## Calculated band gaps of crystals that contain oxygen

The following table gives calculated values for 12 crystals that contain oxygen: the band gaps, obtained with PBE in GPAW 26.7.0. The structures used here come from an earlier relaxation with PBEsol. The mean atomic mass is simply worked out from the formula, not obtained from the calculations.

| crystal | structure | mean atomic mass (u) | band gap (eV) |
|---|---|---|---|
| BC2O | Pmm2 | 13 | 0.0 |
| SiGeO4 | P6_3 | 27 | 4.6 |
| TiSi2SnO8 | I-4m2 | 29 | 2.8 |
| HfSi3O8 | R3m | 33 | 4.5 |
| Sr2CuAsO6 | Fm-3m | 41 | 0.0 |
| Zn2SnO4 | Pbam | 45 | 1.3 |
| LuBO3 | R-3c | 47 | 5.2 |
| LaNbO4 | I4_1/a | 49 | 4.2 |
| La2YNbO7 | Ama2 | 52 | 3.0 |
| ScNbPb2O6 | Amm2 | 65 | 2.7 |
| BaSrW2O6 | P4/mmm | 69 | 0.0 |
| AuBiO2 | P3m1 | 109 | 0.9 |

Sorting the crystals by mean atomic mass leaves the band gap without any clear order, so the two appear unrelated in this set. If we take only the 3 crystals that contain silicon, the mean band gap is 4.0 eV. The crystals outside this group give a mean of 1.9 eV.